Calculated with r2SCAN+D3(BJ) in VASP, the density, mean nearest-neighbour distance and band gap of 9 crystals that contain carbon are collected in the table below.

```
crystal          density (g/cm³)  mean nearest-neighbour distance (Å)  band gap (eV)
CO2 (Pbcn)                   1.8                               1.1671           7.25
CS2 (R-3c)                   1.6                               1.5473           3.14
GeSiC2 (P-6m2)               3.5                               1.8167           1.78
SiC (Pmma)                   3.2                               1.8299           0.00
GeSiC2 (P3m1)                4.7                               1.9046           2.62
Te2C (Pa-3)                  4.1                               1.9047           1.45
VBiC2 (P6_3mc)               6.9                               2.0171           0.23
GeC (rock salt)              6.9                               2.1632           0.00
GeSn2C (P3m1)                6.1                               2.3198           0.00
```

Crystals with a larger band gap mostly have a smaller mean nearest-neighbour distance. Te2C and SiC run against this tendency: Te2C has the larger band gap (1.45 eV against 0.00 eV), yet its mean nearest-neighbour distance is larger, 1.9047 Å against 1.8299 Å.